The band gap and effective electron mass of 11 crystals that contain germanium were computed at the LAK level with VASP. The table below gives the results. The crystal structures had been relaxed with PBEsol before these calculations. Unlike the other columns, the mean atomic mass came from the formula rather than from the calculations.

| crystal | structure | band gap (eV) | electron mass (mₑ) | mean atomic mass (u) |
|---|---|---|---|---|
| HfGeO4 | P-6m2 | 4.680 | 0.65 | 52.5 |
| SiGe | R-3m | 0.955 | 0.28 | 50.4 |
| ZrGe2SnO6 | Amm2 | 1.961 | 0.43 | 45.1 |
| Si3Ge2PbC6 | P31m | 2.343 | 0.45 | 42.4 |
| SiGeSn2O8 | Cmmm | 2.467 | 0.26 | 38.8 |
| ZrGeO4 | Cmmm | 2.214 | 0.42 | 38.0 |
| HfSi2GeO8 | I-4m2 | 2.490 | 0.42 | 36.3 |
| SiGe2SnO8 | P1 | 3.941 | 0.52 | 35.0 |
| HfSi4GeN8 | P1 | 3.329 | 0.67 | 34.0 |
| Ca2GeO4 | P6_3mc | 3.448 | 0.44 | 31.0 |
| Si3GeO8 | C2 | 5.399 | 0.54 | 23.7 |

Across the table, the effective electron mass ranged from 0.26 mₑ for SiGeSn2O8 to 0.67 mₑ for HfSi4GeN8. Where the effective electron mass was larger, the band gap was usually larger too. An exception appeared between ZrGe2SnO6 and SiGeSn2O8. The effective electron mass was 0.43 mₑ for ZrGe2SnO6 and 0.26 mₑ for SiGeSn2O8, but the band gap was 1.961 eV and 2.467 eV, so the band gap of ZrGe2SnO6 was smaller. The 3 crystals that contain hafnium had a mean effective electron mass of 0.58 mₑ. The others had a mean of 0.42 mₑ.